### Band gap, effective electron mass and volume per atom in crystals that contain phosphorus

What follows is a table of 13 crystals that contain phosphorus. For each, the band gap, effective electron mass and volume per atom come from calculations with LDA, carried out in SIESTA 5.4.2.

```json
[
  {"crystal": "Na2SbPN4 (I-4)", "band gap (eV)": 2.5, "electron mass (mₑ)": 0.42, "volume per atom (Å³)": 12.71},
  {"crystal": "Ga2B2PN3 (Pmm2)", "band gap (eV)": 1.0, "electron mass (mₑ)": 0.50, "volume per atom (Å³)": 12.90},
  {"crystal": "Mg3PH3 (Pm-3m)", "band gap (eV)": 2.1, "electron mass (mₑ)": 0.27, "volume per atom (Å³)": 15.44},
  {"crystal": "Ga3AsPN (P2_1)", "band gap (eV)": 1.3, "electron mass (mₑ)": 0.11, "volume per atom (Å³)": 17.10},
  {"crystal": "Ga6As3PN2 (P1)", "band gap (eV)": 1.0, "electron mass (mₑ)": 0.09, "volume per atom (Å³)": 17.45},
  {"crystal": "Li3P (P6/mmm)", "band gap (eV)": 0.8, "electron mass (mₑ)": 0.36, "volume per atom (Å³)": 19.06},
  {"crystal": "Al3Ga2AsP4 (R3m)", "band gap (eV)": 1.3, "electron mass (mₑ)": 0.33, "volume per atom (Å³)": 20.57},
  {"crystal": "Al4AsP3 (Amm2)", "band gap (eV)": 1.2, "electron mass (mₑ)": 0.30, "volume per atom (Å³)": 20.71},
  {"crystal": "Al5As3P2 (R3m)", "band gap (eV)": 1.3, "electron mass (mₑ)": 0.31, "volume per atom (Å³)": 21.64},
  {"crystal": "Ga4As3P (Cm)", "band gap (eV)": 0.8, "electron mass (mₑ)": 0.06, "volume per atom (Å³)": 21.72},
  {"crystal": "Al2In3As3P2 (R3m)", "band gap (eV)": 0.7, "electron mass (mₑ)": 0.06, "volume per atom (Å³)": 24.61},
  {"crystal": "Al6Sb3As2P (P3m1)", "band gap (eV)": 0.4, "electron mass (mₑ)": 0.36, "volume per atom (Å³)": 25.10},
  {"crystal": "CsNa2P (Heusler)", "band gap (eV)": 0.8, "electron mass (mₑ)": 0.30, "volume per atom (Å³)": 25.34}
]
```

On the whole, the volume per atom and the band gap move in opposite directions: where the volume per atom is larger, the band gap is usually smaller. Compare Al3Ga2AsP4 and Ga2B2PN3: the volume per atom is larger for Al3Ga2AsP4 (20.57 Å³, against 12.90 Å³), while the band gap is larger (1.3 eV, against 1.0 eV). A further exception appears with Al5As3P2 and Ga6As3PN2. The volume per atom of Al5As3P2 is larger, at 21.64 Å³ compared with 17.45 Å³ for Ga6As3PN2, but its band gap, 1.3 eV, is larger than that of Ga6As3PN2, which is 1.0 eV.